SIESTA calculations at the revPBE level were carried out for 6 films that contain tin, and the resulting density of states near the Fermi level and work function are tabulated below. All crystal structures had first been relaxed with PBEsol before the values were calculated.

| crystal | crystal structure | film | DOS within 0.2 eV of the Fermi level (states/eV per atom) | work function (eV) |
|---|---|---|---|---|
| Ga10Sn3C2(0001) | – | 12 Å, Sn at the surface | 0.47 | 4.453 |
| Cu2AgSn(100) | Pmn2_1 | 8.9 Å | 0.29 | 4.301 |
| Rh2Sn(010) | Pnma | 6.3 Å | 1.03 | 4.258 |
| VSnH(11-20) | P-6m2 | 6.5 Å | 0.74 | 3.780 |
| LaSn2(100) | Cmmm | 6.8 Å | 0.90 | 3.276 |
| SrSnP(100) | P4/nmm | 6.5 Å | 0.24 | 2.883 |

Within this set of crystals, the density of states near the Fermi level shows no evident dependence on the work function.